### Crystals of two elements and their elastic constant C11 and shear modulus

We used MACE with MACE-MPA-0 to calculate the elastic constant C11 and shear modulus of 19 crystals of two elements. The table shows the values.

| crystal | structure | C11 (GPa) | shear modulus (GPa) |
|---|---|---|---|
| Li2S | antifluorite | 78.1 | 31.60 |
| LaGe3 | Cu3Au type | 104.7 | 34.04 |
| BeTe | wurtzite | 115.5 | 36.17 |
| NiSe | NiAs type | 137.6 | 22.06 |
| SiGe | wurtzite | 139.2 | 46.44 |
| PdSi | P2_13 | 139.5 | 23.32 |
| AsSe | rock salt | 166.2 | 21.99 |
| PtSb2 | Pa-3 | 172.6 | 47.12 |
| Al3Fe | Cu3Au type | 182.5 | 52.55 |
| CoCu | P4/nmm | 194.2 | 65.96 |
| MoO2 | P4_2/mnm | 253.4 | 68.09 |
| VO2 | rutile | 272.8 | 85.20 |
| Al2Ir | P4/mmm | 308.2 | 75.35 |
| V2W | cubic Laves | 341.0 | 100.69 |
| AlIr | CsCl type | 374.2 | 109.72 |
| AlW2 | P4_2/mnm | 394.7 | 96.67 |
| Rh2P | antifluorite | 469.7 | 101.16 |
| Rh8Mo | I4/mmm | 484.6 | 144.35 |
| LaC6 | P6_3/mmc | 530.4 | 72.51 |

Where the shear modulus is higher, the elastic constant C11 is usually higher too. Compare LaGe3 and AsSe. The shear modulus is 34.04 GPa for LaGe3 and 21.99 GPa for AsSe. The elastic constant C11 of LaGe3, 104.7 GPa, is nevertheless lower than that of AsSe, 166.2 GPa. The highest shear modulus in the table is that of Rh8Mo, 144.35 GPa. The lowest is that of AsSe, 21.99 GPa.